### Calculated band gaps of crystals that contain oxygen

The band gaps of 10 crystals that contain oxygen in this table come from SCAN calculations in VASP. The crystal structures were relaxed beforehand with r2SCAN+rVV10. Mean atomic masses come from the formulas, not from the calculations.

| crystal | band gap (eV) | mean atomic mass (u) |
|---|---|---|
| GeSnO2 (P4mm) | 0.696 | 55.8 |
| Cr2SCl2O (Pmm2) | 1.428 | 37.2 |
| MgCdPb2O4 (P4mm) | 1.463 | 76.9 |
| CdSnBr2O2 (P4mm) | 0.000 | 70.5 |
| NiH2O2 (P-3m1) | 2.762 | 18.5 |
| SnPbBr2O2 (P4mm) | 0.000 | 86.3 |
| GeSnO2 (Imma) | 0.462 | 55.8 |
| ZnSeO4 (I4_1/a) | 2.738 | 34.7 |
| GeSnBr2O2 (P4mm) | 0.000 | 63.9 |
| CdSnO2 (Pmn2_1) | 0.510 | 65.8 |

Where the mean atomic mass is higher, the band gap is usually smaller. The trend fails for MgCdPb2O4 against GeSnO2 (Imma). Mean atomic mass: 76.9 u and 55.8 u. Band gap: 1.463 eV and 0.462 eV. So MgCdPb2O4 has the higher mean atomic mass, yet its band gap is larger. Split by whether they contain tin, the crystals give mean band gap values of 0.278 eV (6 crystals) and 2.098 eV (the rest). Not every crystal here is known to be makeable. Calculations of this kind cannot settle that, and some of these crystals exist only on paper.